For 7 films with (100) faces, the following table gives the mean nearest-neighbour distance and work function as calculated with PBEsol in Quantum ESPRESSO 7.5.

| crystal | crystal structure | film | mean nearest-neighbour distance (Å) | work function (eV) |
|---|---|---|---|---|
| VS2(100) | rutile | 11.3 Å | 2.24 | 5.73 |
| Al6CuRu2(100) | C2/m | 16.7 Å | 2.57 | 3.98 |
| Mn2Sb(100) | P4/nmm | 9.7 Å | 2.59 | 4.27 |
| CoNiCu(100) | C2/m | 12.2 Å | 2.43 | 5.31 |
| Ba2Sr2P2O(100) | I4/mmm | 12.1 Å | 2.75 | 2.46 |
| IrW(100) | – | 11 Å, Ir at the surface | 2.66 | 5.12 |
| Sc3Pb(100) | I4/mmm | 6.5 Å | 3.08 | 3.50 |

No crystal here goes above the work function of VS2(100), which is 5.73 eV, or below that of Ba2Sr2P2O(100), which is 2.46 eV. On the whole, crystals with a larger work function have a smaller mean nearest-neighbour distance, though not every pair follows this. Not all crystals follow this pattern. The work function is larger for IrW(100) (5.12 eV) than for Al6CuRu2(100) (3.98 eV), whereas the mean nearest-neighbour distance of IrW(100) (2.66 Å) is larger than that of Al6CuRu2(100) (2.57 Å).